The maximum atomic spin moment and band gap below were calculated for 8 sheets that contain manganese with LDA, using GPAW 26.7.0.

```
crystal      max. spin moment of an atom (μB)  band gap (eV)
MnSnP2S6                                 3.96           0.67
MnSnP2SeS5                               3.95           0.59
MnSnP2Se4S2                              3.92           0.49
MnSnP2Se5S                               3.91           0.46
MnSnP2Se6                                3.90           0.47
MnGe2Se4                                 2.61           0.00
MnGe2Te4                                 2.59           0.00
MnGe2S4                                  2.41           0.00
```

On the whole, the maximum atomic spin moment is larger where the band gap is larger. Not all crystals follow this. MnSnP2Se6 has a larger band gap than MnSnP2Se5S (0.47 eV against 0.46 eV) but a smaller maximum atomic spin moment (3.90 μB against 3.91 μB). The band gap averages 0.00 eV among the 3 crystals that contain germanium and 0.54 eV among the rest.